This table brings together the mean nearest-neighbour distance and layer spacing of 18 sheets that contain tellurium. The numbers come from calculations with MACE-MPA-0+D3(BJ) in MACE 0.3.16.

```
crystal                                form  mean nearest-neighbour distance (Å)  layer spacing (Å)
YSiTe3                             3 layers                                 2.60             7.2735
Mo4Te2SeS5                         2 layers                                 2.47             6.5938
Bi2Te2Se                           3 layers                                 3.06            10.0935
Bi2Sb2Te5S                         2 layers                                 2.94            10.0299
Ga2TeSe                            3 layers                                 2.50             8.0215
Cr2SiGeTe6                         4 layers                                 2.56             6.6945
Sb4Te3S3                           2 layers                                 2.80             9.4532
Bi3SbTe5Se                         3 layers                                 3.02            10.1064
BiSbTe2Se           turned 180°, Te over Te                                 2.98            10.0765
BiSb3Te3Se3                        2 layers                                 2.90             9.7870
TeI                                2 layers                                 2.91             7.7690
GaTe          turned 180°, Te over a hollow                                 2.56             7.9161
In6TeSe2S3                         2 layers                                 2.62             8.5359
Sb2TeSe2                           2 layers                                 2.90             9.5120
Bi2Sb2Te4SeS                       2 layers                                 2.94             9.7472
CaAsTe3                            2 layers                                 2.72             6.9110
Bi2Te3              turned 180°, Te over Te                                 3.09            11.3365
GaTlTeSe                           3 layers                                 2.66             8.1925
```

Crystals with a larger mean nearest-neighbour distance mostly have a larger layer spacing as well, though the trend is not strict. An exception to this trend shows up with TeI and In6TeSe2S3. Although TeI has the larger mean nearest-neighbour distance of the two (2.91 Å against 2.62 Å), its layer spacing is smaller, at 7.7690 Å against 8.5359 Å.